Calculated change in volume per atom and distance to the site's neighbours for point defects in crystals that contain sulfur

All values in the table come from MACE-MPA-0+D3(BJ) calculations in MACE, and they cover the change in volume per atom and distance to the site's neighbours of 9 point defects in crystals that contain sulfur.

```
crystal	crystal structure	defect	change in volume (%)	mean distance to neighbours (Å)
WMoSe3S	P3m1	25% Bi	3.00	2.8201
W2Te2SeS	P3m1	12.5% Sb	0.68	2.7492
Y2CdS4	spinel	Bi-doped, cell of 28 atoms	1.29	2.6820
Hf2Se3S	P3m1	Zr-doped, cell of 24 atoms	0.21	2.6813
WSeS	R3m	Te-doped, cell of 36 atoms	1.26	2.6807
ZnS	wurtzite	12.5% Au	1.62	2.4502
WMoSeS3	P3m1	4.17% P	-0.30	2.4036
PtS2	CdI2 type	P-doped, −0.8% biaxial strain in the (0001) plane, cell of 27 atoms	-1.93	2.3746
Cu2ZnSnS4	I-4	W-doped, cell of 32 atoms	-1.59	2.2570
```

On the whole, the distance to the site's neighbours rises with the change in volume per atom in this table. ZnS with 12.5% Au and W2Te2SeS with 12.5% Sb go the other way. The change in volume per atom is 1.62 % for ZnS with 12.5% Au and 0.68 % for W2Te2SeS with 12.5% Sb, so larger for ZnS with 12.5% Au, but the distance to the site's neighbours of ZnS with 12.5% Au is smaller, 2.4502 Å against 2.7492 Å.

Looking at distance to the site's neighbours, WMoSe3S with 25% Bi comes out highest at 2.8201 Å and W-doped Cu2ZnSnS4 lowest at 2.2570 Å. Averaged over the 5 crystals that contain selenium, the distance to the site's neighbours comes to 2.6670 Å. For the rest it is 2.4409 Å.